# Summary of Fermi velocity and density of states near the Fermi level across crystals that contain tantalum

For 8 crystals that contain tantalum, the table lists Fermi velocity and density of states near the Fermi level. These are calculated values, obtained with TPSS in Quantum ESPRESSO. Bear in mind that the structures were relaxed with a different method, r2SCAN, before these runs. The mean atomic masses come straight from the chemical formulae rather than from the calculations.

| crystal | structure | mean atomic mass (u) | mean Fermi velocity (×10⁵ m/s) | DOS within 0.2 eV of the Fermi level (states/eV per atom) |
|---|---|---|---|---|
| TaC | rock salt | 96 | 9.714 | 0.31 |
| ZrTaCN | P4/mmm | 75 | 8.749 | 0.33 |
| TaP | rock salt | 106 | 7.262 | 0.68 |
| TiTaSi2 | P-6m2 | 71 | 6.556 | 0.42 |
| TaW3 | Cu3Au type | 183 | 3.690 | 1.36 |
| TaMo3 | Cu3Au type | 117 | 3.329 | 1.54 |
| TaCo3 | Cu3Au type | 89 | 2.671 | 0.88 |
| TaAg3 | Cu3Au type | 126 | 2.213 | 1.77 |

If you compare two crystals, the one with the higher density of states near the Fermi level usually has the lower Fermi velocity. TaP goes against this: its density of states near the Fermi level is higher than that of TiTaSi2 (0.68 states/eV per atom against 0.42 states/eV per atom), yet its Fermi velocity is higher (7.262 ×10⁵ m/s against 6.556 ×10⁵ m/s).